Listed below are 8 point defects in crystals that contain oxygen with their distance to the site's neighbours, gap between filled and empty levels and change in volume per atom, all calculated with r2SCAN using the unnamed code.

```
crystal  crystal structure                      defect  mean distance to neighbours (Å)  gap between filled and empty levels (eV)  change in volume (%)
Ca3SiO                Imma   S-doped, cell of 30 atoms                            2.596                                      0.55                  5.83
PbTiO3                P4mm  Si-doped, cell of 30 atoms                            2.422                                      0.50                  7.55
Al2O3                 R-3c                    4.17% Br                            2.291                                      0.00                  7.26
MgZnO2              P4/mmm  La-doped, cell of 32 atoms                            2.345                                      0.00                  8.28
GaAgO2              Pna2_1  Zn-doped, cell of 32 atoms                            1.949                                      0.00                 −0.53
SnO2                  Pbcn                     6.25% F                            2.217                                      0.00                  3.01
Al4SnO8               C2/m                      25% Pb                            2.354                                      0.00                 13.77
TiO2                  Pbcn                    12.5% Ga                            1.985                                      0.00                  0.23
```

In general, the change in volume per atom is larger where the distance to the site's neighbours is larger. Compared with La-doped MgZnO2, S-doped Ca3SiO goes against the tendency. Its distance to the site's neighbours is larger (2.596 Å against 2.345 Å), but its change in volume per atom is smaller (5.83 % against 8.28 %).